Results for point defects in crystals that contain barium: defect formation energy and maximum gap near the Fermi level

The table below lists defect formation energy and maximum gap near the Fermi level for 9 point defects in crystals that contain barium, all calculated with PBEsol in Quantum ESPRESSO.

| crystal | crystal structure | defect | defect formation energy (eV) | max. gap near the Fermi level (eV) |
|---|---|---|---|---|
| BaTiO3 | Pmm2 | Ti vacancy, +1.5% biaxial strain in the (100) plane, cell of 29 atoms | 14.573 | 2.4 |
| Ba3ZrTi2O9 | P-3m1 | Ba vacancy (site 2 of 2), cell of 29 atoms | 8.891 | 2.3 |
| BaTi2PbO6 | P4mm | Pb interstitial, cell of 31 atoms | 7.252 | 0.6 |
| BaTe2 | I4/mcm | Ba vacancy, cell of 23 atoms | 4.728 | 0.3 |
| Ba3ZrSn2O9 | P4/mmm | Zr-on-Ba antisite (site 1 of 2), cell of 30 atoms | 1.934 | 1.4 |
| BaF2 | fluorite | Ba vacancy, cell of 23 atoms | 1.911 | 7.0 |
| BaO2 | Immm | Li interstitial, −1.6% biaxial strain in the (100) plane, cell of 25 atoms | 1.207 | 2.2 |
| BaSrPI | R3m | Sr-on-Ba antisite, cell of 28 atoms | 0.043 | 1.4 |
| Ba2SrP2O8 | R-3m | Sr-on-Ba antisite, cell of 26 atoms | -0.006 | 5.5 |

Looking at the maximum gap near the Fermi level, the Ba vacancy in BaF2 sits at the top with 7.0 eV, while the Ba vacancy in BaTe2 is at the bottom with 0.3 eV. Knowing the defect formation energy of a crystal here tells you little about its maximum gap near the Fermi level.

The defect energies assume atoms are exchanged with the pure elements, and the defects carry no charge.